**Calculated formation energy and transverse speed of sound of crystals of three elements**

Calculations with MACE-MPA-0, performed in MACE 0.3.16, provide the formation energy and transverse speed of sound of 14 crystals of three elements, which are shown in the table.

| crystal | formation energy (eV/atom) | transverse speed of sound (km/s) |
|---|---|---|
| FeCo2Ni (P4/mmm) | -0.01 | 3.036 |
| TaW2Mo (P2/m) | -0.08 | 2.734 |
| RuMo2N3 (Cmc2_1) | -0.09 | 3.799 |
| In4AsP3 (P-43m) | -0.23 | 2.353 |
| TiAlCu (Imma) | -0.33 | 3.680 |
| K5Sr2P3 (Fmmm) | -0.49 | 2.356 |
| TiNbC2 (P4/mmm) | -0.74 | 5.575 |
| LiBS2 (I-42d) | -0.82 | 4.134 |
| TaNbP2 (P-6m2) | -0.92 | 3.490 |
| ScTiPt2 (Amm2) | -1.03 | 1.798 |
| Th2CoN3 (Immm) | -1.32 | 2.674 |
| Sc5Al2N7 (I-4m2) | -1.54 | 3.776 |
| SiSn3O8 (C2) | -1.94 | 2.849 |
| CaLu2S4 (spinel) | -2.07 | 1.756 |

The transverse speed of sound does not follow the formation energy in any evident way here. Among the crystals in the table, FeCo2Ni has the highest formation energy, at -0.01 eV/atom, and CaLu2S4 the lowest, at -2.07 eV/atom.